Calculations with PET-OMAD-S in UPET 0.3.1 provide the volume per atom and formation energy of 8 crystals of two elements, which are given in the table below.

| crystal | structure | volume per atom (Å³) | formation energy (eV/atom) |
|---|---|---|---|
| BaS | zinc blende | 42.3 | −1.828 |
| CaTl3 | Cu3Au type | 27.0 | −0.292 |
| TiSb | P6_3/mmc | 25.8 | −0.108 |
| InP | wurtzite | 25.4 | −0.200 |
| AlSb | I-4m2 | 22.6 | 0.045 |
| NaAu2 | cubic Laves | 19.7 | −0.308 |
| PdSi4 | Ccce | 15.0 | −0.111 |
| Pt2Si | P-62m | 14.3 | −0.670 |

Sorting the crystals by formation energy gives no recognizable order in the volume per atom. The largest volume per atom is found for BaS and the smallest for Pt2Si.